Each row of the table is one of 7 films that contain sodium. The columns hold surface energy, mean nearest-neighbour distance, band gap and ionisation energy. These were obtained from calculations with LDA in SIESTA.

| crystal | crystal structure | film | surface energy (J/m²) | mean nearest-neighbour distance (Å) | band gap (eV) | ionisation energy (eV) |
|---|---|---|---|---|---|---|
| Na3Bi(0001) | P6_3/mmc | 9.6 Å | 0.346 | 3.079 | 0.2 | 2.6 |
| Na3P(0001) | P6_3/mmc | 17.5 Å | 0.439 | 2.829 | 0.6 | 2.4 |
| NaSnP(11-20) | P6_3mc | 7.7 Å | 0.702 | 2.632 | 1.0 | 3.7 |
| NaCl(001) | rock salt | 5.6 Å | 0.279 | 2.713 | 5.4 | 6.8 |
| NaBiF4(11-20) | R-3m | 4.0 Å | 0.495 | 2.208 | 4.2 | 6.9 |
| Na2Te(311) | antifluorite | 8.7 Å | 0.566 | 2.893 | 1.4 | 3.9 |
| NaTlF2(11-20) | R-3m | 7.0 Å | 0.484 | 2.268 | 2.8 | 5.1 |

In this table, a larger band gap tends to go with a higher ionisation energy. The tendency has exceptions. The tendency does not hold for every pair. For Na3P(0001), the band gap is larger than for Na3Bi(0001) (0.6 eV and 0.2 eV), but the ionisation energy is lower (2.4 eV and 2.6 eV).